## Computed maximum zone-centre phonon frequency without LO shift, minimum direct gap and minimum optical phonon frequency for crystals that contain gallium

The table lists the maximum zone-centre phonon frequency without LO shift, minimum direct gap and minimum optical phonon frequency of 8 crystals that contain gallium, calculated with PBEsol in VASP 6.6.1.

| crystal | structure | max. phonon at Γ, no LO shift (cm⁻¹) | minimum direct gap (eV) | min. optical phonon at Γ (cm⁻¹) |
|---|---|---|---|---|
| CaLi3GaTe4 | P-43m | 391 | 0.6 | 41.6 |
| YGa2N3 | Immm | 594 | 1.0 | -253.4 |
| YScGaN3 | Imm2 | 579 | 1.5 | -163.7 |
| Al2GaIn2P5 | Cm | 433 | 1.6 | 61.8 |
| GaCuO2 | R-3m | 705 | 1.6 | 130.6 |
| AlGa2N3 | P6_3mc | 801 | 2.5 | 79.8 |
| ScAl3Ga2N6 | C2/m | 706 | 2.9 | 161.6 |
| AlGa3O6 | R3 | 687 | 3.5 | 165.2 |

On the whole, the minimum direct gap rose with the minimum optical phonon frequency, though not in every case. A counterexample was CaLi3GaTe4 compared with YGa2N3. Its minimum optical phonon frequency of 41.6 cm⁻¹ exceeded the -253.4 cm⁻¹ of YGa2N3, but its minimum direct gap of 0.6 eV was smaller than the 1.0 eV of YGa2N3. For the crystals that contain aluminium, 4 in all, the mean minimum direct gap came to 2.6 eV. The others averaged 1.2 eV. Imaginary phonon frequencies were written as negative values in the table. Such a value indicated that the structure, in this form, was not stable.